We calculate the heat capacity at 300 K and mean nearest-neighbour distance of 8 crystals of three elements with PBEsol, using VASP 6.6.1, and collect the results below.

| crystal | structure | isobaric heat capacity at 300 K (J/(K·mol of atoms)) | mean nearest-neighbour distance (Å) |
|---|---|---|---|
| CaCrO4 | I4_1/amd | 18.47 | 1.7667 |
| LuTiN2 | P4/mmm | 20.53 | 2.2230 |
| Sc3AlC | Pm-3m | 21.70 | 2.4209 |
| Cd4SeS3 | P-43m | 23.42 | 2.5434 |
| GaInSb2 | P3m1 | 24.09 | 2.6983 |
| LiAlAg2 | Heusler | 23.68 | 2.7010 |
| Mg2ZnTe3 | I-4m2 | 23.72 | 2.7165 |
| Sr3SbN | Pm-3m | 23.92 | 2.7843 |

- The mean nearest-neighbour distance ranges from 1.7667 Å for CaCrO4 up to 2.7843 Å for Sr3SbN.
- Crystals with a larger mean nearest-neighbour distance mostly have a higher heat capacity at 300 K as well.
- One exception is Mg2ZnTe3 compared with GaInSb2. Its mean nearest-neighbour distance is larger (2.7165 Å against 2.6983 Å), while its heat capacity at 300 K is lower (23.72 J/(K·mol of atoms) against 24.09 J/(K·mol of atoms)).